### Mean nearest-neighbour distance and minimum optical phonon frequency for a set of crystals that contain nickel

Below are 12 crystals that contain nickel with their mean nearest-neighbour distance and minimum optical phonon frequency, all calculated with PBE using VASP 6.6.1.

| crystal | mean nearest-neighbour distance (Å) | min. optical phonon at Γ (cm⁻¹) |
|---|---|---|
| TiAlCoNi (P4mm) | 2.53 | 165.2 |
| Ti3NiPt2Ge3 (I-4m2) | 2.53 | 86.6 |
| NiCu2 (I4/mmm) | 2.52 | 154.6 |
| Al3Ni2 (P-3m1) | 2.44 | 194.3 |
| MnNiCl4 (Cmmm) | 2.44 | 35.1 |
| NiRuSiGe (P2_1) | 2.42 | 105.2 |
| Ni2Si (antifluorite) | 2.30 | 237.1 |
| NiSi (Pnma) | 2.29 | 150.7 |
| Ni2PCl (P-4m2) | 2.21 | 113.8 |
| Na2NiF6 (Fm-3m) | 2.00 | −100.8 |
| Na2NiO2 (I4/mmm) | 1.96 | 112.3 |
| LiNiClO6 (P312) | 1.77 | 158.0 |

No clear link between mean nearest-neighbour distance and minimum optical phonon frequency appears in these data. A negative sign on a phonon frequency in the table marks it as imaginary. Such a frequency tells us the structure is unstable in this form.